Computed basal-plane product of resistivity and mean free path and Drude plasma energy for a set of crystals of space group I4/mmm

The table lists the basal-plane product of resistivity and mean free path and Drude plasma energy of 19 crystals of space group I4/mmm, calculated with r2SCAN in the unnamed code. Mean atomic masses are derived from the formulas, not from the calculations.

| crystal | basal-plane product of resistivity and mean free path (×10⁻¹⁶ Ω m²) | Drude plasma energy (eV) | mean atomic mass (u) |
|---|---|---|---|
| CsO2 | 23.943 | 1.76 | 55 |
| LiMg2P2 | 26.837 | 3.15 | 23 |
| TiIn2 | 22.453 | 3.31 | 93 |
| LaIr2Si2 | 27.157 | 4.14 | 116 |
| TiMoGe | 12.912 | 4.24 | 72 |
| TaNi2 | 12.413 | 4.26 | 99 |
| InNi3 | 11.682 | 4.30 | 73 |
| YOs2Si2 | 14.150 | 4.77 | 105 |
| VSi2 | 10.590 | 4.98 | 36 |
| ScCu3 | 9.988 | 5.04 | 59 |
| LuAu2 | 16.625 | 5.22 | 190 |
| ZrNi2Si2 | 11.718 | 5.35 | 53 |
| CaPd2Si2 | 10.515 | 5.41 | 62 |
| YB2 | 13.556 | 5.42 | 37 |
| Cu2Ir | 5.322 | 6.69 | 106 |
| Cu3Pd | 9.220 | 7.26 | 74 |
| HfNb2N3 | 5.598 | 7.41 | 68 |
| AgAu3 | 9.900 | 8.32 | 175 |
| Pt | 4.099 | 10.20 | 195 |

- The Drude plasma energy is highest for Pt and lowest for CsO2, at 10.20 eV and 1.76 eV respectively.
- The table shows a broad inverse relation between Drude plasma energy and basal-plane product of resistivity and mean free path: a higher Drude plasma energy usually accompanies a smaller basal-plane product of resistivity and mean free path.
- Counter to this, YB2 combines a higher Drude plasma energy than VSi2 (5.42 eV against 4.98 eV) with a larger basal-plane product of resistivity and mean free path (13.556 ×10⁻¹⁶ Ω m² against 10.590 ×10⁻¹⁶ Ω m²).